The table lists net spin moment per atom and band gap for 7 crystals that contain vanadium. All values were calculated with HSE06 in the unnamed plane-wave code. The structures were relaxed beforehand with r2SCAN+rVV10.

| crystal | net moment per atom (μB) | band gap (eV) |
|---|---|---|
| VSe2 (P6_3/mmc) | 0.333 | 0.6 |
| VMnSn2Se8 (P-1) | 0.352 | 0.0 |
| V2TeSe2S (P3m1) | 0.437 | 0.0 |
| VTe2 (P6_3/mmc) | 0.333 | 0.3 |
| VSnSe4 (C2/m) | 0.239 | 0.0 |
| VTe2 (CdI2 type) | 0.513 | 0.0 |
| VTe2 (Pa-3) | 1.000 | 1.4 |

At the top of the net spin moment per atom range is VTe2 (Pa-3), with 1.000 μB. At the bottom is VSnSe4, with 0.239 μB. Knowing the net spin moment per atom of a crystal here says little about its band gap.